# The work function and density of states near the Fermi level of films with (001) faces, calculated

The table gives work function and density of states near the Fermi level for 7 films with (001) faces, calculated with PBE in VASP. Geometries come from an earlier relaxation with PBEsol.

| crystal | crystal structure | film | work function (eV) | DOS within 0.2 eV of the Fermi level (states/eV per atom) |
|---|---|---|---|---|
| IrO2(001) | rutile | 4.7 Å | 4.7 | 1.054 |
| InTe(001) | rock salt | 15.4 Å | 4.3 | 0.442 |
| WC(001) | Cmcm | 5.9 Å | 4.3 | 0.501 |
| Al4Cu(001) | I4/m | 5.9 Å | 4.5 | 0.564 |
| Ni(001) | fcc | 12.1 Å | 4.9 | 1.633 |
| NbGe2(001) | I4/mmm | 12.7 Å | 4.1 | 0.342 |
| Al2CoNi(001) | P2_1 | 13.7 Å | 4.5 | 0.689 |

Crystals with a larger work function mostly have a higher density of states near the Fermi level as well. At the top of the range in work function stands Ni(001), with 4.9 eV. At the bottom stands NbGe2(001), with 4.1 eV.